This table gives calculated values of the formation energy, mean nearest-neighbour distance and density for 14 crystals that contain copper. All calculations were carried out with r2SCAN in VASP 6.6.1.

\begin{tabular}{lrrrr}
\hline
crystal & structure & formation energy (eV/atom) & mean nearest-neighbour distance (Å) & density (g/cm³) \\
\hline
LiCuH2 & P4/mmm & -0.116 & 1.810 & 3.831 \\
GaCuS2 & Ama2 & -0.671 & 2.258 & 4.387 \\
LaYCu2O4 & P2/m & -2.579 & 1.943 & 5.212 \\
Mg2Cu3Si & P6\_3/mmc & -0.248 & 2.560 & 5.296 \\
LaAl2Cu3O6 & C2/m & -2.257 & 1.904 & 5.466 \\
MgCu7O8 & Cm & -0.824 & 1.924 & 5.503 \\
TlCu2BSe4 & I-4 & -0.213 & 2.252 & 6.476 \\
CuO & rock salt & -0.609 & 2.096 & 7.171 \\
CuSn4 & Ccce & 0.129 & 2.777 & 7.442 \\
Cu4SiGe & Imma & 0.067 & 2.406 & 7.483 \\
AlNiCu2 & Heusler & -0.224 & 2.477 & 7.548 \\
CuWO4 & P-1 & -1.799 & 1.859 & 7.740 \\
Cu5PdSn6 & P-3m1 & -0.078 & 2.615 & 8.349 \\
MgCd3Cu8 & P-4m2 & -0.036 & 2.605 & 8.424 \\
\hline
\end{tabular}

Crystals with a higher formation energy tend to have a larger mean nearest-neighbour distance as well, although the trend is not perfect. The trend does not hold everywhere. Compare LiCuH2 and GaCuS2, with a formation energy of −0.116 eV/atom and −0.671 eV/atom respectively. Although LiCuH2 has the higher formation energy, its mean nearest-neighbour distance of 1.810 Å is smaller than the 2.258 Å found for GaCuS2. For the 5 crystals that contain oxygen, the mean formation energy comes to −1.614 eV/atom. For all other crystals it is −0.154 eV/atom. Of the crystals in the table, CuSn4 has the highest formation energy (0.129 eV/atom) and LaYCu2O4 the lowest formation energy (−2.579 eV/atom).